Calculated change in volume per atom and distance to the site's neighbours of 12 point defects in crystals that contain selenium. Method PET-MAD-S 1.6+D3(BJ), program UPET.

```
crystal     crystal structure                      defect  change in volume (%)  mean distance to neighbours (Å)
WMo3Se5S3                P3m1                     16.7% N                 -2.74                           2.0763
Mo4SeS7                    Cm                      25% Cr                 -1.34                           2.3187
Cu3PSe4                 I-42m  As-doped, cell of 32 atoms                  1.18                           2.4160
Mo4Te3Se5                P3m1   S-doped, cell of 36 atoms                 -0.47                           2.4196
W2SeS3                   P3m1   P-doped, cell of 24 atoms                 -0.03                           2.4280
AlAsSe2S2                 P-4  Sb-doped, cell of 24 atoms                  2.27                           2.4304
InSe                      R3m                    7.14% Al                 -1.09                           2.4999
MgZn2CdSe4                 Pm                      25% Ga                  1.62                           2.5052
Mo4Se7S                  P3m1  As-doped, cell of 36 atoms                 -0.26                           2.5453
Sn3SeS5                    Cm                      10% As                  0.43                           2.6773
Sb2TeSe2                 R-3m                    12.5% Mg                 -2.48                           2.9027
Bi2TeSe                  P3m1                    5.56% Sn                 -0.20                           3.2375
```

In this table, distance to the site's neighbours does not follow change in volume per atom in any clear way. Sb-doped AlAsSe2S2 tops the table in change in volume per atom with 2.27 %, and WMo3Se5S3 with 16.7% N comes last with -2.74 %.